We calculate the density and band gap of 8 crystals of space group Cm with r2SCAN, using VASP, and collect the results in the table below.

\begin{tabular}{lrr}
\hline
crystal & density (g/cm³) & band gap (eV) \\
\hline
Li4Nb4S7O & 4.389 & 0.98 \\
ScAl2B5As8 & 4.531 & 0.40 \\
AlGaIn8Sb10 & 5.466 & 0.18 \\
Cd5HgTe3Se3 & 5.954 & 0.31 \\
Tl3AsSe2S & 7.089 & 0.97 \\
W3MoSi7Ge & 9.312 & 0.00 \\
TaNbW2As8 & 9.768 & 0.00 \\
TaNbAs2 & 10.060 & 0.00 \\
\hline
\end{tabular}

Among the crystals, TaNbAs2 reaches the highest density with 10.060 g/cm³, while Li4Nb4S7O shows the lowest density with 4.389 g/cm³. The table shows a tendency for the band gap to decrease as the density increases. Tl3AsSe2S departs from this tendency. Its density is higher than that of AlGaIn8Sb10 (7.089 g/cm³ against 5.466 g/cm³), but its band gap is larger (0.97 eV against 0.18 eV).